# Calculated electron affinity, band gap and ionisation energy for films with (11-20) faces

The table lists electron affinity, band gap and ionisation energy for 11 films with (11-20) faces. All values were calculated at the SCAN level with VASP. We did not relax the structures again here. They had already been relaxed with r2SCAN.

| crystal | crystal structure | film | electron affinity (eV) | band gap (eV) | ionisation energy (eV) |
|---|---|---|---|---|---|
| Al2O3(11-20) | R3m | 6.0 Å | 2.19 | 4.75 | 6.94 |
| Zn2TeS(11-20) | R3m | 4.0 Å | 2.92 | 3.04 | 5.96 |
| Cd2TeSe(11-20) | P3m1 | 4.4 Å | 3.46 | 2.48 | 5.94 |
| Al3Ga2As5(11-20) | R3m | 4.0 Å | 3.66 | 2.05 | 5.71 |
| CdTe(11-20) | wurtzite | 11.5 Å | 3.83 | 1.74 | 5.57 |
| Ge(11-20) | P6_3/mmc | 4.0 Å, H-capped | 2.55 | 3.00 | 5.56 |
| Al2GaSb3(11-20) | P3m1 | 8.7 Å | 4.07 | 0.87 | 4.94 |
| Si4GeSn(11-20) | P3m1 | 8.1 Å, H-capped | 3.41 | 1.42 | 4.83 |
| KSn2AsBr2(11-20) | P-6m2 | 6.3 Å | 4.19 | 0.34 | 4.53 |
| NaBeAs(11-20) | P6_3/mmc | 3.8 Å | 2.31 | 2.02 | 4.33 |
| Cs2O(11-20) | R-3m | 4.1 Å | 0.94 | 1.03 | 1.98 |

- Of all entries, Al2O3(11-20) has the largest band gap, 4.75 eV. KSn2AsBr2(11-20) has the smallest one, 0.34 eV.
- On the whole, the ionisation energy is higher in crystals whose band gap is larger.
- Compare NaBeAs(11-20) (band gap 2.02 eV, ionisation energy 4.33 eV) with Al2GaSb3(11-20) (band gap 0.87 eV, ionisation energy 4.94 eV). Here the crystal with the larger band gap has the lower ionisation energy.